In the table below, 9 crystals that contain vanadium are listed together with their heat capacity at 300 K, maximum zone-centre phonon frequency without LO shift, elastic constant C12 and density, which were calculated with PBEsol using VASP 6.6.1.

| crystal | structure | isobaric heat capacity at 300 K (J/(K·mol of atoms)) | max. phonon at Γ, no LO shift (cm⁻¹) | C12 (GPa) | density (g/cm³) |
|---|---|---|---|---|---|
| Ti2VC3 | I4/mmm | 17.53 | 700 | 186 | 5.33 |
| Ti2VCN2 | I4/mmm | 18.34 | 695 | 228 | 5.65 |
| VWN2 | P-6m2 | 18.59 | 638 | 189 | 11.76 |
| LuVO4 | I4_1/amd | 18.70 | 905 | 56 | 6.45 |
| VO | Pm-3m | 19.20 | 562 | 114 | 5.72 |
| VSi2 | P6_222 | 21.30 | 426 | 62 | 4.76 |
| VP | NiAs type | 21.46 | 426 | 107 | 5.28 |
| VGaFe2 | Heusler | 22.77 | 305 | 166 | 8.58 |
| V2RuW | Heusler | 23.48 | 268 | 163 | 11.78 |

The heat capacity at 300 K ranges from 17.53 J/(K·mol of atoms) for Ti2VC3 to 23.48 J/(K·mol of atoms) for V2RuW. A higher heat capacity at 300 K tends to go with a lower maximum zone-centre phonon frequency without LO shift in this table. An exception is found in LuVO4 and Ti2VCN2: LuVO4 has the higher heat capacity at 300 K of the two (18.70 J/(K·mol of atoms) against 18.34 J/(K·mol of atoms)), yet its maximum zone-centre phonon frequency without LO shift is higher than that of Ti2VCN2 (905 cm⁻¹ against 695 cm⁻¹).